This table gives Debye temperature and minimum optical phonon frequency for 10 crystals of space group R-3m. They were computed in LAMMPS 22 Jul 2025 at the MEAM level.

<table>
<tr><th>crystal</th><th>elastic Debye temperature (K)</th><th>min. optical phonon at Γ (cm⁻¹)</th></tr>
<tr><td>TiV</td><td>296.5</td><td>155.9</td></tr>
<tr><td>Cu4Pt</td><td>301.7</td><td>51.8</td></tr>
<tr><td>FePd</td><td>308.5</td><td>90.8</td></tr>
<tr><td>MnCo3</td><td>336.2</td><td>22.9</td></tr>
<tr><td>NiCu4</td><td>376.8</td><td>68.5</td></tr>
<tr><td>CoCu</td><td>408.8</td><td>124.8</td></tr>
<tr><td>Ni4Pd</td><td>419.2</td><td>76.5</td></tr>
<tr><td>Fe2CoNi2</td><td>427.6</td><td>79.1</td></tr>
<tr><td>MnFeCo3Ni3</td><td>462.5</td><td>134.0</td></tr>
<tr><td>CoNi3</td><td>483.9</td><td>111.1</td></tr>
</table>

Within this table, the Debye temperature does not follow the minimum optical phonon frequency in any clear way. The highest minimum optical phonon frequency in the table belongs to TiV, at 155.9 cm⁻¹, and the lowest to MnCo3, at 22.9 cm⁻¹.